**Table of maximum atomic spin moment and degree of spin polarisation near the Fermi level for crystals that contain sulfur**

Calculated with r2SCAN in GPAW 26.7.0, the maximum atomic spin moment and degree of spin polarisation near the Fermi level of 8 crystals that contain sulfur are collected in the table below. Structures used here come from an earlier relaxation with rev-vdW-DF2. The column for mean atomic mass is derived from the formula alone.

```
crystal            mean atomic mass (u)  max. spin moment of an atom (μB)  degree of spin polarisation (%)
Co2SeS (P4mm)                      57.2                              0.45                            50.34
VPt2Se3S3 (P3m1)                   86.0                              1.45                            71.12
VWS4 (P-6m2)                       60.5                              0.95                            71.29
MnCrP2S6 (C2)                      36.1                              4.12                            42.41
TaReSe2S2 (P-6m2)                  98.2                              0.57                            39.46
ReMoS4 (P-6m2)                     68.4                              0.67                            58.84
PdReSe2S2 (P3m1)                   85.8                              1.15                            49.19
NbFeSe2S2 (P2/m)                   61.8                              1.13                            63.06
```

In these data, mean atomic mass and degree of spin polarisation near the Fermi level do not appear to be related in any clear way. Degree of spin polarisation near the Fermi level ranges from 39.46 % for TaReSe2S2 to 71.29 % for VWS4. Close in mean atomic mass (86.0 u and 85.8 u), VPt2Se3S3 and PdReSe2S2 are clearly apart in degree of spin polarisation near the Fermi level (71.12 % and 49.19 %).

Calculations of this kind do not show whether all of these crystals can be made, and some of them exist only on paper.